Table: Fermi velocity and degree of spin polarisation near the Fermi level of crystals that contain arsenic

The table lists the Fermi velocity and degree of spin polarisation near the Fermi level of 7 crystals that contain arsenic, calculated with PBEsol in FLEUR. The calculations use geometries relaxed earlier with PBE. The mean atomic mass is not a calculated result but follows directly from the formula.

```
crystal  structure  mean Fermi velocity (×10⁵ m/s)  degree of spin polarisation (%)  mean atomic mass (u)
VCrAs2       P-3m1                             2.6                            16.41                  63.2
MnAs     NiAs type                             3.4                            18.87                  64.9
CrAs     NiAs type                             4.1                            25.81                  63.5
TiInAs2       P3m1                             1.9                            36.05                  78.1
FeAs     NiAs type                             3.0                            36.81                  65.4
ErAs     rock salt                             0.4                            95.61                 121.1
HoAs     rock salt                             0.3                            97.27                 119.9
```

The largest and smallest values of degree of spin polarisation near the Fermi level are found for HoAs (97.27 %) and VCrAs2 (16.41 %) respectively. Ranked by mean atomic mass, the crystals largely follow the same ranking in degree of spin polarisation near the Fermi level, but the match is not exact. Compare MnAs and CrAs: the mean atomic mass is 64.9 u for MnAs and 63.5 u for CrAs, so MnAs has the higher mean atomic mass. Its degree of spin polarisation near the Fermi level is nevertheless lower, at 18.87 % against 25.81 %.